The table below lists the volume per atom, density, Debye temperature and effective hole mass of 20 crystals of 5 elements, all calculated with PBEsol in the unnamed code. It should be kept in mind that some of these crystals exist only on paper. The calculations do not show whether each of them can actually be made.

| crystal | structure | volume per atom (Å³) | density (g/cm³) | elastic Debye temperature (K) | hole mass (mₑ) |
|---|---|---|---|---|---|
| AlGa2In3As2P4 | Cm | 23.5 | 4.62 | 327.64 | 0.140 |
| Ga2CuAgTe2S2 | C2 | 23.6 | 5.54 | 237.73 | 0.130 |
| Zn3Al3SbAs2Se3 | Cm | 23.6 | 4.60 | 304.85 | 0.232 |
| Zn2AlAgSO3 | Cm | 13.7 | 5.24 | 325.98 | 2.427 |
| NaCdAgSiS4 | I-4 | 22.6 | 3.67 | 240.07 | 1.183 |
| Zr3Mn3Ir3Si2Ge | Imm2 | 14.2 | 11.12 | 376.45 | 0.319 |
| SrCa2Ga3Ge3H3 | R3 | 17.5 | 4.73 | 379.95 | 0.211 |
| AlAgSiTe2Se2 | C2 | 26.8 | 5.11 | 214.71 | 0.277 |
| ZnCuAgSiS4 | I-4 | 18.8 | 4.34 | 321.89 | 0.455 |
| CdCu2SiSeS3 | Cm | 19.4 | 4.74 | 309.70 | 0.412 |
| TiZn2Ni2SiO8 | Imm2 | 9.9 | 5.41 | 544.43 | 1.646 |
| Mg3Zn2CdSe3S3 | P31m | 23.4 | 3.84 | 262.11 | 0.340 |
| TiSiGeSnO8 | Imm2 | 9.9 | 5.51 | 724.34 | 1.552 |
| Zn3Al3Sb2AsSe3 | Cm | 24.7 | 4.66 | 288.18 | 0.198 |
| BaTaAlPbO6 | F-43m | 12.2 | 8.79 | 487.30 | 0.842 |
| Zn2AlAgSeS3 | Cm | 20.7 | 4.42 | 299.74 | 0.431 |
| TiZn3NiSiO8 | R3m | 10.0 | 5.42 | 532.02 | 1.852 |
| Mg3ZnCd2Se3S3 | P31m | 24.3 | 3.96 | 243.54 | 0.345 |
| TiZnCuAgS4 | I-4 | 19.6 | 4.37 | 241.18 | 1.779 |
| Sc3Al3In5BN12 | P31m | 12.8 | 5.22 | 492.64 | 0.770 |

In this set, no crystal exceeds TiSiGeSnO8 in Debye temperature (724.34 K), and none falls below AlAgSiTe2Se2 (214.71 K). Crystals with a larger volume per atom mostly show a lower Debye temperature, even if a few do not follow this pattern. The tendency breaks down for Zn3Al3SbAs2Se3 and TiZnCuAgS4: Zn3Al3SbAs2Se3 has the larger volume per atom of the two (23.6 Å³ against 19.6 Å³), yet its Debye temperature (304.85 K) is higher than that of TiZnCuAgS4 (241.18 K).